You'll find 6 crystals of space group P-1 that contain silicon listed below together with their band gap, lattice parameter b and lattice parameter a, each calculated with PBEsol using SIESTA 5.4.2. These results don't show whether each crystal can be made, and a few of them have only ever existed on paper.

```
crystal,band gap (eV),b (Å),a (Å)
Ba2Si3Ge,0.000,6.5647,6.56
NiPd2PtSi4,0.000,5.9393,5.51
ZrTiSi4,0.000,5.1154,5.11
HfSiSn2O8,2.139,4.9909,4.95
HfSiGeSnO8,1.747,5.4763,4.60
HfSi2SnO8,2.364,5.2819,4.57
```

If you compare two crystals, the one with the larger lattice parameter a usually has the smaller band gap. The trend breaks down for HfSiSn2O8 and HfSiGeSnO8. Although HfSiSn2O8 has the larger lattice parameter a of the two (4.95 Å and 4.60 Å), its band gap is larger than that of HfSiGeSnO8 (2.139 eV and 1.747 eV).